Calculated mean nearest-neighbour distance and lattice parameter b of crystals of space group I2_12_12_1

The table covers 9 crystals of space group I2_12_12_1. Each row gives the mean nearest-neighbour distance and lattice parameter b as calculated with PET-OMAD-S in UPET.

| crystal | mean nearest-neighbour distance (Å) | b (Å) |
|---|---|---|
| ZrSiGeN4 | 1.81 | 7.074 |
| MgCdSeS | 2.50 | 5.862 |
| CaSiAsP | 2.42 | 6.709 |
| ZrTaV4 | 2.62 | 7.141 |
| AlAgSeS | 2.36 | 5.839 |
| SiGePbN4 | 1.82 | 7.195 |
| GaInAsN | 2.16 | 5.408 |
| HfSnS4 | 2.48 | 7.075 |
| SiGeSnN4 | 1.80 | 7.028 |

The lattice parameter b does not follow the mean nearest-neighbour distance in any clear way across these crystals. The mean nearest-neighbour distance ranges from 1.80 Å for SiGeSnN4 up to 2.62 Å for ZrTaV4. A close match in mean nearest-neighbour distance does not mean a close lattice parameter b. MgCdSeS and HfSnS4 have 2.50 Å and 2.48 Å, but 5.862 Å and 7.075 Å.